Calculated change in volume per atom, maximum atomic spin moment and gap between filled and empty levels for point defects in crystals that contain zinc

The table below contains 10 point defects in crystals that contain zinc. For each of them it gives the change in volume per atom, maximum atomic spin moment and gap between filled and empty levels, which were calculated with r2SCAN+D3(BJ) using the unnamed plane-wave code.

| crystal | crystal structure | defect | change in volume (%) | max. spin moment of an atom (μB) | gap between filled and empty levels (eV) |
|---|---|---|---|---|---|
| Cu2ZnSnS4 | I-42m | Ru-doped, cell of 32 atoms | 1.0 | 1.8 | 0.029 |
| Zn3CdS4 | P3m1 | Sb-doped, cell of 32 atoms | 1.0 | 0.2 | 0.000 |
| ZnS | P6_3mc | Ti-doped, cell of 48 atoms | 0.8 | 1.5 | 0.687 |
| ZnSn3O4 | I4mm | Ga-doped, cell of 32 atoms | -0.7 | 0.1 | 0.613 |
| Cu2ZnSnSe4 | I-42m | Re-doped, cell of 40 atoms | -1.4 | 0.6 | 0.000 |
| ZrZnN2 | P3m1 | Si-doped, cell of 36 atoms | 2.8 | 0.3 | 0.537 |
| ZnGa2S4 | P-42m | Au-doped, cell of 28 atoms | 1.4 | 0.2 | 0.000 |
| ZnCu2SiSe4 | Pmn2_1 | Sb-doped, cell of 32 atoms | 3.0 | 0.1 | 0.051 |
| CaZnC2O6 | R-3 | Al-doped, cell of 40 atoms | 0.9 | 0.2 | 0.000 |
| ZnTe | zinc blende | Nb-doped, cell of 32 atoms | 1.3 | 2.0 | 0.000 |

In this table, the gap between filled and empty levels and the maximum atomic spin moment show no clear relation to each other.